### Mean nearest-neighbour distance, density of states near the Fermi level and net spin moment per atom for a set of films with (010) faces

For 8 films with (010) faces we calculated the mean nearest-neighbour distance, density of states near the Fermi level and net spin moment per atom with PBEsol, using the unnamed plane-wave code, and collected the results in the table below.

```
crystal          crystal structure                    film  mean nearest-neighbour distance (Å)  DOS within 0.2 eV of the Fermi level (states/eV per atom)  net moment per atom (μB)
CoPt2Rh(010)                  C2/m                   6.7 Å                                 2.54                                                      1.568                       0.8
NiCu2Pt(010)                  C2/m                   6.6 Å                                 2.46                                                      0.983                       0.1
CoCuAg2(010)                  C2/m                   5.4 Å                                 2.46                                                      0.958                       0.4
Mn3As2(010)                   C2/m                   6.9 Å                                 2.39                                                      0.787                       1.3
Al6CoNiRu4(010)               Cmmm                  18.5 Å                                 2.51                                                      0.641                       0.0
NbVO4(010)                  P2_1/c                   7.1 Å                                 1.88                                                      0.556                       0.3
Ti2CrN3(010)                  Immm                   8.3 Å                                 2.02                                                      0.391                       0.4
VWMo3C5(010)                     –  14 Å, V at the surface                                 2.12                                                      0.361                       0.1
```

Of the crystals listed, CoPt2Rh(010) has the highest density of states near the Fermi level (1.568 states/eV per atom) and VWMo3C5(010) the lowest (0.361 states/eV per atom). As a rule, the density of states near the Fermi level is higher where the mean nearest-neighbour distance is larger. This is a tendency, not a strict law. VWMo3C5(010) and NbVO4(010) go against this tendency. VWMo3C5(010) has the larger mean nearest-neighbour distance of the two (2.12 Å against 1.88 Å), yet its density of states near the Fermi level (0.361 states/eV per atom) is lower than that of NbVO4(010) (0.556 states/eV per atom). Averaging the density of states near the Fermi level over the 3 crystals that contain cobalt gives 1.056 states/eV per atom. The same average over the other crystals gives 0.616 states/eV per atom.